For this table I ran Quantum ESPRESSO 7.5 with PBEsol on 10 crystals that contain germanium and took their volume per atom and density of states near the Fermi level from the output. I added the mean atomic mass for comparison, but it comes straight from the formula rather than from the calculations.

| crystal | mean atomic mass (u) | volume per atom (Å³) | DOS within 0.2 eV of the Fermi level (states/eV per atom) |
|---|---|---|---|
| VCo3Si3Ge (R3) | 48.08 | 11.60 | 0.9 |
| TiMoGe (P-62m) | 72.15 | 15.36 | 0.9 |
| CoNiSiGe (Pmm2) | 54.59 | 11.78 | 0.5 |
| Ni3WSi3Ge (Pm) | 64.60 | 12.86 | 0.4 |
| Zn2Ge3 (C2/m) | 69.73 | 17.16 | 0.4 |
| Mn2CdGeO6 (P-3m1) | 39.09 | 11.10 | 0.3 |
| HfSiGe (C2/c) | 93.07 | 16.48 | 0.3 |
| NiPtSiGe (P4mm) | 88.62 | 13.59 | 0.3 |
| La2HgGeO6 (P4/mmm) | 64.70 | 13.54 | 0.2 |
| PdRuGe2 (Pmc2_1) | 88.19 | 15.05 | 0.2 |

I get the largest volume per atom for Zn2Ge3 (17.16 Å³) and the smallest volume per atom for Mn2CdGeO6 (11.10 Å³). I see a general trend: a larger volume per atom usually comes with a higher mean atomic mass. One case that goes against this is Zn2Ge3 and NiPtSiGe: Zn2Ge3 has the larger volume per atom of the two (17.16 Å³ against 13.59 Å³), yet its mean atomic mass of 69.73 u is lower than the 88.62 u of NiPtSiGe. Take NiPtSiGe and La2HgGeO6: the volume per atom hardly differs (13.59 Å³ against 13.54 Å³), while the mean atomic mass goes from 88.62 u to 64.70 u.